We run r2SCAN calculations in GPAW 26.7.0 on 7 crystals of space group R3m and collect their minimum direct gap and effective electron mass in the table below. The geometry comes from another method: we relax each crystal structure with PBE+D3(BJ) before computing anything else. We work out the mean atomic mass from the formula, so it isn't a result of the calculations.

```
crystal,mean atomic mass (u),minimum direct gap (eV),electron mass (mₑ)
Al2TeSe,65.1,1.84,0.37
Mg2PCl,28.8,0.71,0.26
BiSbTeSe2,123.3,0.56,0.14
MoSeS,69.0,1.76,0.59
WSeS,98.3,1.94,0.49
InSbTeSe2,104.4,1.10,0.21
InTe,121.2,0.60,0.24
```

The table shows a clear tendency. Crystals whose effective electron mass is larger mostly have a minimum direct gap that is larger too. Take Mg2PCl and InSbTeSe2. The effective electron mass of Mg2PCl is larger, 0.26 mₑ against 0.21 mₑ, but its minimum direct gap, 0.71 eV, is smaller than that of InSbTeSe2, 1.10 eV. Averaging the effective electron mass over the 4 crystals that contain tellurium gives 0.24 mₑ. Over the remaining crystals it gives 0.45 mₑ.